## Computed bulk modulus, minimum optical phonon frequency, Young's modulus and elastic constant C11 of selected crystals of space group R3

The following values of the bulk modulus, minimum optical phonon frequency, Young's modulus and elastic constant C11 refer to 13 crystals of space group R3 and were obtained from PET-OMat-S calculations performed with UPET 0.3.1.

```
crystal     bulk modulus (GPa)  min. optical phonon at Γ (cm⁻¹)  Young's modulus (GPa)  C11 (GPa)
Co3MoSi3Ge               171.3                            115.6                  206.6      274.8
Ir4Si3Ge                 227.2                             95.9                  203.5      333.9
TiIn3O6                  134.1                            102.4                  142.9      240.2
Hf3Sn3N8                 126.1                             70.5                  100.0      189.7
Ta3Co3RuGe               195.9                             76.0                   99.2      253.6
Li2HfMoO6                113.2                            142.3                  179.6      198.6
HfTi2MnO6                172.2                            141.9                  171.8      274.6
TiCuSn2O6                 89.6                             85.6                  101.6      182.0
Ni3IrSi4                 197.4                            109.6                  135.9      251.5
Mg2SiGeO6                174.9                            227.7                  259.4      371.8
Ru4SiC3                  139.7                            109.6                  107.1      242.8
Li2IrOsO6                155.3                            150.3                  197.3      260.3
Ge3Sn3N8                 122.5                             91.1                  147.1      203.8
```

Taken as a whole, the data suggest that a higher bulk modulus is usually accompanied by a higher elastic constant C11. An exception is Ni3IrSi4 compared with Co3MoSi3Ge: its bulk modulus is higher, 197.4 GPa against 171.3 GPa, yet its elastic constant C11, 251.5 GPa, is lower than the 274.8 GPa of Co3MoSi3Ge.